# Crystals with the cubic Laves structure: lattice parameter a and density

For 6 crystals with the cubic Laves structure we have calculated the lattice parameter a and density with optB88-vdW, and the runs were done in VASP. The results are tabulated below. Unlike the other columns, the mean atomic mass is not a computed quantity but follows from the formula.

```
crystal  a (Å)  mean atomic mass (u)  density (g/cm³)
HfNi2     6.90                    99           11.945
NbZn2     7.12                    75            8.245
TaZn2     7.10                   104           11.591
MgZn2     7.35                    52            5.187
ZrZn2     7.38                    74            7.333
HfIr2     7.40                   188           18.433
```

The largest lattice parameter a in the table belongs to HfIr2 (7.40 Å), and the smallest to HfNi2 (6.90 Å). Density and lattice parameter a do not appear to be connected in any clear way across these crystals.